**Results for crystals that contain silicon: elastic constant C12, elastic constant C33 and Young's modulus**

Using VASP 6.6.1, the elastic constant C12, elastic constant C33 and Young's modulus of 19 crystals that contain silicon were calculated with PBE. The results are tabulated below.

```json
[
  {"crystal": "Mg2SiSnO6 (R3)", "C12 (GPa)": 127, "C33 (GPa)": 252.6, "Young's modulus (GPa)": 227.37},
  {"crystal": "HfSiC2 (P6_3mc)", "C12 (GPa)": 125, "C33 (GPa)": 357.9, "Young's modulus (GPa)": 101.10},
  {"crystal": "Ru4SiGe3 (R3)", "C12 (GPa)": 124, "C33 (GPa)": 344.8, "Young's modulus (GPa)": 221.53},
  {"crystal": "Si5PbN8 (R-3m)", "C12 (GPa)": 124, "C33 (GPa)": 460.1, "Young's modulus (GPa)": 427.10},
  {"crystal": "GeSiC2 (I-42d)", "C12 (GPa)": 114, "C33 (GPa)": 348.7, "Young's modulus (GPa)": 386.73},
  {"crystal": "TiSiC2 (R3m)", "C12 (GPa)": 103, "C33 (GPa)": 359.5, "Young's modulus (GPa)": 183.49},
  {"crystal": "SiC (wurtzite)", "C12 (GPa)": 101, "C33 (GPa)": 533.5, "Young's modulus (GPa)": 430.54},
  {"crystal": "SiC (P3m1)", "C12 (GPa)": 98, "C33 (GPa)": 534.1, "Young's modulus (GPa)": 432.31},
  {"crystal": "Hf2Si (R-3m)", "C12 (GPa)": 95, "C33 (GPa)": 155.2, "Young's modulus (GPa)": 98.33},
  {"crystal": "FeSi2 (P4/mmm)", "C12 (GPa)": 83, "C33 (GPa)": 454.6, "Young's modulus (GPa)": 303.25},
  {"crystal": "CeNi2SiGe (I4mm)", "C12 (GPa)": 77, "C33 (GPa)": 187.8, "Young's modulus (GPa)": 139.95},
  {"crystal": "ZrSiS (P4/nmm)", "C12 (GPa)": 74, "C33 (GPa)": 186.0, "Young's modulus (GPa)": 209.82},
  {"crystal": "ZnSiSe3 (R3c)", "C12 (GPa)": 68, "C33 (GPa)": 94.3, "Young's modulus (GPa)": 25.29},
  {"crystal": "ZrSiSe (P4/nmm)", "C12 (GPa)": 60, "C33 (GPa)": 57.9, "Young's modulus (GPa)": 136.74},
  {"crystal": "TaSi2BiO8 (I-4m2)", "C12 (GPa)": 51, "C33 (GPa)": 439.1, "Young's modulus (GPa)": 201.96},
  {"crystal": "HgSiPN (P3m1)", "C12 (GPa)": 51, "C33 (GPa)": 219.7, "Young's modulus (GPa)": 109.56},
  {"crystal": "Si7Pb (I-42m)", "C12 (GPa)": 49, "C33 (GPa)": 125.7, "Young's modulus (GPa)": 124.05},
  {"crystal": "Si9Pb (I-4)", "C12 (GPa)": 42, "C33 (GPa)": 133.1, "Young's modulus (GPa)": 131.46},
  {"crystal": "SiSn (wurtzite)", "C12 (GPa)": 33, "C33 (GPa)": 127.1, "Young's modulus (GPa)": 91.41}
]
```

Crystals with a higher Young's modulus mostly have a higher elastic constant C33 as well. Not all crystals follow this pattern. For ZrSiS, the Young's modulus is 209.82 GPa and thus higher than the 101.10 GPa of HfSiC2, while the elastic constant C33 of ZrSiS (186.0 GPa) is lower than that of HfSiC2 (357.9 GPa). At the top of the range in Young's modulus stands SiC (P3m1) with 432.31 GPa. At the bottom stands ZnSiSe3 with 25.29 GPa.